I calculated the shear modulus, bulk modulus and longitudinal speed of sound of 13 crystals that contain gold with PBEsol in VASP 6.6.1, and the results are in the table below.

```
crystal         structure  shear modulus (GPa)  bulk modulus (GPa)  longitudinal speed of sound (km/s)
KAuO2              P2_1/c                23.98                62.1                                 3.7
AuRh3          Cu3Au type                98.15               257.2                                 5.1
AuCl             I4_1/amd                 3.14                17.9                                 1.7
TiAlAu       half-Heusler                58.44               130.5                                 5.0
TaAu3Te2Se2          Cmm2                17.86                33.5                                 2.6
Au3Rh          Cu3Au type                32.39               197.6                                 3.7
CuAu3          Cu3Au type                36.28               173.0                                 3.6
Au2O                Pn-3m                 2.15               119.1                                 3.0
AgAu3O2              R-3m                10.17                76.7                                 2.8
ScAuTeS              Pmm2                28.29                44.4                                 3.3
Au3Pb          Cu3Au type                 5.56               110.7                                 2.6
AuP2               P2_1/c                36.14                62.4                                 3.8
RbK2Au3Sb2            R3m                 8.75                21.4                                 2.2
```

The longitudinal speed of sound ranges from 1.7 km/s for AuCl to 5.1 km/s for AuRh3. Crystals with a higher shear modulus mostly have a higher longitudinal speed of sound as well. RbK2Au3Sb2 and Au2O go against this. The shear modulus of RbK2Au3Sb2 is higher (8.75 GPa against 2.15 GPa), but its longitudinal speed of sound is lower than that of Au2O (2.2 km/s against 3.0 km/s).

Some of these crystals exist only on paper, and calculations like these don't show which of them can actually be made.